Table of mean nearest-neighbour distance and surface energy: films that contain cobalt

We calculated the mean nearest-neighbour distance and surface energy of 11 films that contain cobalt with MACE-MPA-0 in MACE and give the results in the table.

```
crystal         crystal structure    film  mean nearest-neighbour distance (Å)  surface energy (J/m²)
Co2MoB4(001)                 Immm   6.2 Å                               1.9242                   2.46
CoPtO2(11-20)                R-3m   5.7 Å                               1.9291                   0.97
Mn2CoNiP2(100)             Pmn2_1   3.4 Å                               2.2725                   1.84
CoAuSiGe(100)              Pmn2_1   3.6 Å                               2.2992                   0.80
HfCo4Ge6(001)               I-42m   8.5 Å                               2.3508                   1.30
VCoCu(100)                   I4mm   7.5 Å                               2.3687                   2.24
FeCo(010)                    Cmme   8.1 Å                               2.4325                   2.33
FeCoNi(010)                  Imm2   7.0 Å                               2.4434                   2.46
AlCo(110)               CsCl type  18.1 Å                               2.4489                   2.10
CoCu(10-10)                 P-3m1   8.7 Å                               2.4543                   1.78
CoTe2(001)                   Pnnm   9.8 Å                               2.4781                   0.59
```

A similar mean nearest-neighbour distance does not mean a similar surface energy: Co2MoB4(001) and CoPtO2(11-20) have mean nearest-neighbour distances of 1.9242 Å and 1.9291 Å but surface energies of 2.46 J/m² and 0.97 J/m². Sorted by mean nearest-neighbour distance, the crystals show no clear pattern in their surface energies.